Films with (010) faces compared by surface energy, electron affinity and ionisation energy

The table lists the surface energy, electron affinity and ionisation energy of 12 films with (010) faces, calculated with HSE06 in the unnamed plane-wave code.

| crystal | crystal structure | film | surface energy (J/m²) | electron affinity (eV) | ionisation energy (eV) |
|---|---|---|---|---|---|
| NbGaO4(010) | P2/c | 11.1 Å | 1.12 | 4.078 | 8.4 |
| CuWO4(010) | P2/c | 5.5 Å | 0.26 | 5.492 | 8.3 |
| Mg2CdSeS2(010) | Cmc2_1 | 10.7 Å | 0.47 | 3.409 | 6.8 |
| ZnCd2Hg2S5(010) | Cm | 8.1 Å | 0.30 | 4.182 | 6.4 |
| CdSiN2(010) | Pna2_1 | 6.7 Å | 1.80 | 3.615 | 6.2 |
| Sc2TeS2(010) | Immm | 5.1 Å | 0.31 | 3.502 | 6.1 |
| InCdAgSe3(010) | Cm | 10.7 Å | 0.29 | 4.277 | 6.1 |
| Ag2SiSe3(010) | Cmc2_1 | 10.8 Å | 0.20 | 3.877 | 6.0 |
| Ag2GeTeS2(010) | Imm2 | 17.8 Å | 0.19 | 4.471 | 5.5 |
| Li2O(010) | Pnma | 9.3 Å | 0.84 | 0.910 | 4.7 |
| SrCa4O5(010) | C2/m | 6.8 Å | 1.42 | 1.104 | 4.4 |
| Sr2MgSb2(010) | Cmc2_1 | 8.8 Å | 0.61 | 2.047 | 3.4 |

CuWO4(010) has the largest electron affinity in the table, 5.492 eV, and Li2O(010) the smallest, 0.910 eV. Crystals with a higher surface energy mostly have a smaller electron affinity.

Compare NbGaO4(010) with Mg2CdSeS2(010): NbGaO4(010) has the higher surface energy (1.12 J/m² versus 0.47 J/m²) but the larger electron affinity (4.078 eV versus 3.409 eV). CdSiN2(010) and Li2O(010) form one more exception. CdSiN2(010) has the higher surface energy, 1.80 J/m² against 0.84 J/m², but the electron affinity of CdSiN2(010), at 3.615 eV, is larger than the 0.910 eV we find for Li2O(010).